Using Quantum ESPRESSO with PBE, the band gaps were computed for 10 crystals of space group P4/mmm that contain nitrogen. The table below summarises the results. The crystal structures had been relaxed with PBEsol before these calculations were made. No calculation was needed for the mean atomic mass, which was derived from the formula of each crystal.

```
crystal	mean atomic mass (u)	band gap (eV)
HfNbN2	75	0.000
Ga5InN6	46	0.000
Zr2CN	52	0.000
GaAlN2	31	1.142
Sc2InN3	41	0.257
Na4BN2Cl	21	1.050
Hf5TiN6	85	0.000
Cu4BN2Cl	41	0.000
Al5InN6	28	2.393
Y3InN4	55	0.483
```

On the whole, where the band gap was larger, the mean atomic mass was lower. One exception was Y3InN4, whose band gap of 0.483 eV was larger than the 0.000 eV of Cu4BN2Cl, while its mean atomic mass, 55 u, was higher than that of Cu4BN2Cl, 41 u.

Band gaps calculated with PBE are usually smaller than measured ones.